For 13 point defects in crystals that contain silicon, we calculated maximum atomic spin moment and gap between filled and empty levels with r2SCAN as implemented in the unnamed plane-wave code, and the results are collected below. Before these calculations, the crystal structures were relaxed with a different method, PBEsol.

| crystal | crystal structure | defect | max. spin moment of an atom (μB) | gap between filled and empty levels (eV) |
|---|---|---|---|---|
| TiNi4SiO8 | F-43m | Bi-doped, cell of 28 atoms | 1.64 | 0.000 |
| Si3GeO8 | C2 | Si vacancy (site 2 of 2), cell of 47 atoms | 0.75 | 0.771 |
| SiGe5N8 | Pm | Ge vacancy (site 1 of 5), cell of 27 atoms | 0.68 | 0.247 |
| ZnSiO3 | Cm | Si vacancy (5-fold site), cell of 29 atoms | 0.53 | 0.000 |
| Mg4SiGeO8 | I-4 | Mg vacancy, cell of 27 atoms | 0.34 | 0.000 |
| TiSi2Ge3N8 | Pm | S-doped, cell of 42 atoms | 0.32 | 0.272 |
| Si3N4 | I-43d | N interstitial, cell of 57 atoms | 0.25 | 1.275 |
| SiGeSnN4 | Pm | Bi-doped, cell of 28 atoms | 0.23 | 0.019 |
| Si2CO6 | C2 | 12.5% Sb | 0.18 | 1.060 |
| SiO2 | C222_1 | Al-doped, cell of 36 atoms | 0.14 | 0.000 |
| ScInSi2O7 | C2 | Zn-doped, cell of 44 atoms | 0.13 | 0.032 |
| Ti2Pt2SiGe | P-4m2 | Ti vacancy (site 1 of 2), −0.75% biaxial strain in the (001) plane, cell of 47 atoms | 0.11 | 0.000 |
| ZrHf2Si3N8 | P1 | N vacancy (site 1 of 8), cell of 27 atoms | 0.06 | 0.619 |

The maximum atomic spin moment runs from 0.06 μB for the N vacancy in ZrHf2Si3N8 up to 1.64 μB for Bi-doped TiNi4SiO8. Sorting the table by maximum atomic spin moment does not bring the gap between filled and empty levels into any clear order.